The table holds 20 crystals of space group Pm-3m. It lists their Sommerfeld coefficient and maximum lasting d-shell moment. w2dynamics was used to compute these with PBEsol+DMFT. All structures had been relaxed with r2SCAN before this step. The DMFT results are for the paramagnetic state at 600 K. Mean atomic mass is taken from the formula. It is not part of the computed results.

```
crystal    Sommerfeld coefficient γ (mJ/(K²·mol of atoms))  max. lasting moment of a d shell (μB)  mean atomic mass (u)
TiAl3N4                                                0.6                                  0.182                    23
Ti3AlN4                                                1.1                                  0.092                    28
TiV3N4                                                 3.1                                  0.619                    32
Ti3AlC                                                 1.5                                  0.122                    37
TiGa3N4                                                1.0                                  0.286                    39
Ti4O                                                   2.3                                  0.199                    41
HfV3N4                                                 4.1                                  0.893                    48
Ni3IrSi8                                               0.6                                  0.024                    49
Ni3PtSi8                                               0.5                                  0.000                    50
Ti3SnC                                                 2.6                                  0.252                    55
InCo3C                                                 2.3                                  0.316                    61
Co3InN                                                 7.1                                  0.568                    61
TaNb3B4                                                0.5                                  0.000                    63
TiTa3C4                                                0.7                                  0.054                    80
Ta3VC4                                                 1.2                                  0.296                    80
Ta3NbB4                                                0.4                                  0.065                    85
Ta3MoC4                                                1.1                                  0.176                    86
Al8Pt5Ru3                                              1.1                                  0.151                    93
Nb15In                                                 3.1                                  0.133                    94
Al8Pt7Ru                                               1.1                                  0.224                   105
```

Of all crystals here, Co3InN has the largest Sommerfeld coefficient. Its value is 7.1 mJ/(K²·mol of atoms). The smallest Sommerfeld coefficient is that of Ta3NbB4, at 0.4 mJ/(K²·mol of atoms). The maximum lasting d-shell moment mostly grows with the Sommerfeld coefficient. A few crystals may break this pattern.

An exception: Nb15In has a Sommerfeld coefficient of 3.1 mJ/(K²·mol of atoms), above the 1.0 mJ/(K²·mol of atoms) of TiGa3N4. Its maximum lasting d-shell moment, 0.133 μB, is smaller than the 0.286 μB of TiGa3N4. Ti3AlN4 and TiAl3N4 likewise go against the tendency. The Sommerfeld coefficient of Ti3AlN4 (1.1 mJ/(K²·mol of atoms)) is larger than that of TiAl3N4 (0.6 mJ/(K²·mol of atoms)). Even so, the maximum lasting d-shell moment of Ti3AlN4 (0.092 μB) is smaller than that of TiAl3N4 (0.182 μB). 3 crystals contain indium. Their mean Sommerfeld coefficient is 4.2 mJ/(K²·mol of atoms). The mean for the others is 1.4 mJ/(K²·mol of atoms).